Crystals that contain silicon: Young's modulus and elastic constant C11

Below are the Young's modulus and elastic constant C11 of 12 crystals that contain silicon, each calculated with PET-MAD-S 1.6 using UPET. A calculation like this cannot tell me whether all of these crystals can be made. Some of them are known only on paper.

```
crystal    structure  Young's modulus (GPa)  C11 (GPa)
Si4SnC5        I-4m2                 361.07     440.68
SiC             R-3m                 342.75     434.08
W2MoSi5Ge       I4mm                 390.94     354.05
Ti4AlSiN2      P-6m2                 276.12     271.51
Si7C3            R3m                 202.51     210.54
Si9Sn          I-4m2                 122.95     151.80
Si2Ge2PbC       P3m1                 117.13     151.31
Ti3SiGe2    P6_3/mmc                 124.47     141.30
SiGe3          P-4m2                 104.81     133.55
Si6Ge9Sn        P3m1                 105.49     130.92
Si5GeSn2        P3m1                  90.28     111.73
Y3SiGeF        P-4m2                  43.39      92.87
```

As a rule, the elastic constant C11 is higher where the Young's modulus is higher, with some exceptions. Compare W2MoSi5Ge with Si4SnC5: W2MoSi5Ge has the higher Young's modulus (390.94 GPa versus 361.07 GPa), but an elastic constant C11 (354.05 GPa) that is lower than that of Si4SnC5 (440.68 GPa). The 7 crystals that contain germanium have a mean Young's modulus of 139.50 GPa. The others average 261.08 GPa. The highest Young's modulus in the table belongs to W2MoSi5Ge, at 390.94 GPa, and the lowest to Y3SiGeF, at 43.39 GPa.